Calculated values of density, density of states near the Fermi level and maximum zone-centre phonon frequency without LO shift for crystals that contain silver

I ran PBE+D3(BJ) calculations in VASP 6.6.1 for 7 crystals that contain silver, and the table gives the density, density of states near the Fermi level and maximum zone-centre phonon frequency without LO shift that came out of them. The column for mean atomic mass needs no calculation. It follows from the formula of each crystal.

| crystal | structure | density (g/cm³) | mean atomic mass (u) | DOS within 0.2 eV of the Fermi level (states/eV per atom) | max. phonon at Γ, no LO shift (cm⁻¹) |
|---|---|---|---|---|---|
| GaAgSeS | Amm2 | 5.9 | 72.2 | 0.21 | 292 |
| MgAg | CsCl type | 6.3 | 66.1 | 0.28 | 219 |
| LiAg | CsCl type | 6.5 | 57.4 | 0.30 | 354 |
| AgSe3 | P4/mmm | 6.7 | 86.2 | 0.44 | 212 |
| InAgSn | half-Heusler | 7.3 | 113.8 | 0.31 | 132 |
| InAg | WC type | 9.1 | 111.3 | 0.27 | 162 |
| CdAg | CsCl type | 9.9 | 110.1 | 0.25 | 141 |

As far as this table goes, the maximum zone-centre phonon frequency without LO shift does not follow the density of states near the Fermi level in any recognisable way. I find the highest density of states near the Fermi level for AgSe3, 0.44 states/eV per atom, and the lowest for GaAgSeS, 0.21 states/eV per atom.